Table of defect formation energy, maximum shift of a host atom and outward shift of the neighbours for point defects in crystals that contain aluminium

Calculated with PBE in the unnamed code, the defect formation energy, maximum shift of a host atom and outward shift of the neighbours of 10 point defects in crystals that contain aluminium are collected in the table below.

```
crystal    crystal structure                                                        defect  defect formation energy (eV)  max. shift of a host atom (Å)  mean outward shift of neighbours (Å)
Al2Ga3As5                R3m                    Al vacancy (site 2 of 2), cell of 39 atoms                           3.6                            0.3                                 -0.16
Al3AsN2                 Imm2                                  As vacancy, cell of 29 atoms                           1.1                            0.4                                 -0.15
Zn2Al5                  C2/m  Zn-on-Al antisite (next to 10 Al and 2 Zn), cell of 35 atoms                           0.1                            0.0                                  0.00
HfAl2               P6_3/mmc                                  Hf vacancy, cell of 35 atoms                           1.5                            0.1                                  0.01
VAl3                  I4/mmm                            Al-on-V antisite, cell of 36 atoms                           2.7                            0.1                                  0.04
GaAlP2                 P-4m2                            Ga-on-P antisite, cell of 32 atoms                           3.2                            0.1                                  0.09
AlGaO3                   R32                                  Ga vacancy, cell of 39 atoms                           8.4                            0.4                                  0.15
Al3Ga5N8                P3m1                    Ga vacancy (site 5 of 5), cell of 47 atoms                           7.0                            0.2                                  0.21
Al2GaInO6                 R3                    Al vacancy (site 2 of 2), cell of 39 atoms                          11.5                            0.4                                  0.21
Al3BN4                Cmc2_1                                   B vacancy, cell of 31 atoms                           7.3                            0.4                                  0.32
```

Where the outward shift of the neighbours is larger, the defect formation energy tends to be higher too. Against the tendency, the Hf vacancy in HfAl2 has a larger outward shift of the neighbours than the Al vacancy in Al2Ga3As5 (0.01 Å against -0.16 Å) and still a defect formation energy that is lower, 1.5 eV against 3.6 eV. With 0.32 Å, the B vacancy in Al3BN4 has the largest outward shift of the neighbours listed, while the Al vacancy in Al2Ga3As5 has the smallest at -0.16 Å.